Below are the distance to the site's neighbours and change in volume per atom for 10 point defects in crystals that contain sulfur, calculated with PBEsol as implemented in VASP 6.6.1.

| crystal | crystal structure | defect | mean distance to neighbours (Å) | change in volume (%) |
|---|---|---|---|---|
| Cd3SnS4 | Cmmm | 6.25% As | 2.74 | 0.0 |
| TiSn3S8 | R-3m | As-doped, cell of 24 atoms | 2.72 | 1.6 |
| K2MnS2 | Ibam | 12.5% Br | 2.71 | 0.4 |
| InS | Pnnm | 25% Cd | 2.70 | −7.9 |
| KMo3S3 | P6_3/m | W-doped, cell of 28 atoms | 2.61 | 0.1 |
| Sc2SnS4 | P4/mmm | 25% N | 2.57 | −7.8 |
| Zn3HgTe2S2 | P3m1 | 25% Cl | 2.52 | 3.7 |
| Cd2SeS | R3m | Al-doped, −3% biaxial strain in the (0001) plane, cell of 28 atoms | 2.37 | −0.2 |
| CuHg3S4 | Pmm2 | 8.33% Ga | 2.31 | −1.1 |
| K3Na3B2S6 | P-1 | Sb-doped, cell of 28 atoms | 2.22 | 5.7 |

Comparing the change in volume per atom with the distance to the site's neighbours row by row, no consistent pattern shows up. Sb-doped K3Na3B2S6 has the largest change in volume per atom in the table at 5.7 %, while InS with 25% Cd has the smallest at −7.9 %.